# Results for crystals of space group Cmmm: band gap and mean nearest-neighbour distance

The table lists the band gap and mean nearest-neighbour distance of 11 crystals of space group Cmmm, calculated with r2SCAN+D3(BJ) in VASP 6.6.1.

```
crystal,band gap (eV),mean nearest-neighbour distance (Å)
Mg3PbSe2S2,1.709,2.68
AuBiCl4,1.185,2.67
AlAu,0.000,2.64
BaS2,1.374,2.48
VI2Cl2,0.455,2.43
AuBiF4,0.684,2.28
LiLa4AuO8,2.083,2.23
AuSbF4,0.721,2.22
AuAsF4,0.808,2.10
AuBiH4,0.000,1.85
SnSiO4,3.084,1.83
```

One element changing down its group gives the series AuAsF4 0.808 eV, AuSbF4 0.721 eV, AuBiF4 0.684 eV, and in it the band gap falls without interruption. The band gap does not follow the mean nearest-neighbour distance in any recognisable way within this table. The mean band gap is 0.783 eV for the 7 crystals that contain gold and 1.655 eV for the others.